Computed density, volume per atom and formation energy across crystals of space group P-3m1

Calculated density, volume per atom and formation energy for 14 crystals of space group P-3m1 (SevenNet-l3i5, SevenNet).

```json
[
  {"crystal": "MnCdTe2", "density (g/cm³)": 6.62, "volume per atom (Å³)": 26.5, "formation energy (eV/atom)": -0.21},
  {"crystal": "SnSiO4", "density (g/cm³)": 2.61, "volume per atom (Å³)": 22.3, "formation energy (eV/atom)": -1.84},
  {"crystal": "MnNiSb2", "density (g/cm³)": 7.91, "volume per atom (Å³)": 18.7, "formation energy (eV/atom)": -0.15},
  {"crystal": "Ba3Nb2PbO9", "density (g/cm³)": 6.29, "volume per atom (Å³)": 16.7, "formation energy (eV/atom)": -2.56},
  {"crystal": "La2O3", "density (g/cm³)": 6.52, "volume per atom (Å³)": 16.6, "formation energy (eV/atom)": -3.44},
  {"crystal": "Ag3Bi2SbO6", "density (g/cm³)": 8.38, "volume per atom (Å³)": 15.8, "formation energy (eV/atom)": -0.62},
  {"crystal": "IrMo", "density (g/cm³)": 15.52, "volume per atom (Å³)": 15.4, "formation energy (eV/atom)": 0.11},
  {"crystal": "CoNiAs2", "density (g/cm³)": 7.85, "volume per atom (Å³)": 14.1, "formation energy (eV/atom)": -0.29},
  {"crystal": "TiAl3Ni2", "density (g/cm³)": 5.03, "volume per atom (Å³)": 13.6, "formation energy (eV/atom)": -0.55},
  {"crystal": "ZrHf2C3", "density (g/cm³)": 10.48, "volume per atom (Å³)": 12.8, "formation energy (eV/atom)": -0.95},
  {"crystal": "HfAl4C4", "density (g/cm³)": 5.22, "volume per atom (Å³)": 11.8, "formation energy (eV/atom)": -0.35},
  {"crystal": "Hf3Nb3Al6C10", "density (g/cm³)": 7.10, "volume per atom (Å³)": 11.7, "formation energy (eV/atom)": -0.50},
  {"crystal": "Sc2AlN3", "density (g/cm³)": 4.21, "volume per atom (Å³)": 10.5, "formation energy (eV/atom)": -1.65},
  {"crystal": "ScAl3O6", "density (g/cm³)": 3.70, "volume per atom (Å³)": 10.0, "formation energy (eV/atom)": -3.07}
]
```

Between the formation energy and the volume per atom there is no clear connection in this set.